The table gives the lattice parameter a, formation energy and density calculated for 7 crystals of space group Imm2. The calculations were performed with VASP 6.6.1 at the rVV10 level. No calculation is involved in the mean atomic mass, which is fixed by the formula of each compound.

```
crystal	a (Å)	mean atomic mass (u)	formation energy (eV/atom)	density (g/cm³)
GaB2Sb3	3.945	76.10	0.33	5.704
GaB2As3	3.615	52.68	0.04	5.112
GaB2P3	3.414	30.71	-0.27	3.516
TaNbP2	3.357	83.95	-0.88	8.543
NbMo3S8	3.260	53.10	-1.01	4.689
TaNbN2	2.939	75.47	-1.16	11.152
AlGa2B2N5	2.930	25.81	-0.74	4.694
```

On the whole, crystals with a larger lattice parameter a are found to have a higher formation energy. This tendency does not hold for NbMo3S8 and AlGa2B2N5. Although NbMo3S8 has the larger lattice parameter a of the two (3.260 Å against 2.930 Å), its formation energy, -1.01 eV/atom, is lower than that of AlGa2B2N5, -0.74 eV/atom. The series GaB2P3 3.414 Å, GaB2As3 3.615 Å, GaB2Sb3 3.945 Å differs by a single element taken from successive rows of one group, and the lattice parameter a rises at every step.